Table of outward shift of the neighbours and maximum shift of a host atom, phosphorus vacancies

Calculations with r2SCAN in VASP gave outward shift of the neighbours and maximum shift of a host atom for 16 phosphorus vacancies. The results are listed below.

```
crystal     crystal structure                                               defect  mean outward shift of neighbours (Å)  max. shift of a host atom (Å)
Nb2AsP                     Cc            P vacancy (site 1 of 2), cell of 31 atoms                                 0.029                          0.052
Cu3PSe4                Pmn2_1                          P vacancy, cell of 31 atoms                                -0.077                          0.183
GaIn2P3                  P3m1  P vacancy (next to 1 Ga and 3 In), cell of 23 atoms                                -0.159                          0.308
Al2GaInP4                 R3m  P vacancy (next to 1 Al and 3 In), cell of 31 atoms                                -0.181                          0.314
Al4CdP4Se                 R3m            P vacancy (site 3 of 4), cell of 39 atoms                                -0.130                          0.337
Al2AsP                     Cm            P vacancy (site 3 of 3), cell of 35 atoms                                -0.185                          0.354
In2PN                     R3m                          P vacancy, cell of 27 atoms                                -0.186                          0.390
LaYP2O8                 I-4m2            P vacancy (site 2 of 2), cell of 35 atoms                                -0.160                          0.399
Ga2InP3                  P3m1           P vacancy (next to 4 Ga), cell of 23 atoms                                -0.091                          0.417
Cs3P2Cl9                P-3m1                          P vacancy, cell of 27 atoms                                 0.208                          0.479
AlGa4In3P8                 Pm            P vacancy (site 2 of 8), cell of 31 atoms                                -0.003                          0.533
Al5GaSb2P4                 Cm            P vacancy (site 2 of 4), cell of 23 atoms                                 0.003                          0.596
In3AsPN                  P3m1                          P vacancy, cell of 23 atoms                                -0.191                          0.630
GaInP2                   P3m1  P vacancy (next to 3 Ga and 1 In), cell of 35 atoms                                -0.128                          0.783
GaIn2AsP2                P3m1  P vacancy (next to 3 Ga and 1 In), cell of 23 atoms                                -0.086                          0.791
In2SbP                   P3m1                          P vacancy, cell of 35 atoms                                -0.358                          1.293
```

The maximum shift of a host atom and the outward shift of the neighbours show no clear relation in this table. Of the crystals in the table, 9 contain indium. Mean maximum shift of a host atom of this group: 0.607 Å. Mean maximum shift of a host atom of the others: 0.343 Å.